### Computed density of states near the Fermi level, mean nearest-neighbour distance and net spin moment per atom of films that contain zinc

Listed: 8 films that contain zinc, with their density of states near the Fermi level, mean nearest-neighbour distance and net spin moment per atom from PBEsol calculations in the unnamed plane-wave code.

| crystal | crystal structure | film | DOS within 0.2 eV of the Fermi level (states/eV per atom) | mean nearest-neighbour distance (Å) | net moment per atom (μB) |
|---|---|---|---|---|---|
| ZnAlCo4Cu2(001) | – | 8 Å, Zn at the surface | 0.96 | 2.42 | 0.66 |
| Mn2ZnO6(10-10) | P-31m | 12.4 Å | 0.30 | 1.76 | 0.44 |
| LiZn2Ru(100) | – | 7 Å, Li at the surface | 0.62 | 2.52 | 0.06 |
| Mg9Zn4Cu2O15(100) | – | 13 Å, Cu at the surface | 0.31 | 2.02 | 0.07 |
| Mn2ZnS3(001) | Immm | 5.3 Å | 0.35 | 2.44 | 1.53 |
| MgZnCuO3(11-20) | P3m1 | 8.0 Å | 0.39 | 1.89 | 0.16 |
| Zn2Co3Pt15(111) | – | 11 Å, Zn at the surface | 1.28 | 2.67 | 0.43 |
| Zn4CoNiPt2(110) | – | 9 Å, Co at the surface | 0.74 | 2.52 | 0.15 |

In most cases, the crystal with the higher density of states near the Fermi level also has the larger mean nearest-neighbour distance. Counterexample: ZnAlCo4Cu2(001) and LiZn2Ru(100). Density of states near the Fermi level: 0.96 states/eV per atom and 0.62 states/eV per atom. Mean nearest-neighbour distance: 2.42 Å and 2.52 Å. So ZnAlCo4Cu2(001) has the higher density of states near the Fermi level and yet the smaller mean nearest-neighbour distance. Average density of states near the Fermi level of the 3 crystals that contain cobalt: 0.99 states/eV per atom. Of the others: 0.39 states/eV per atom.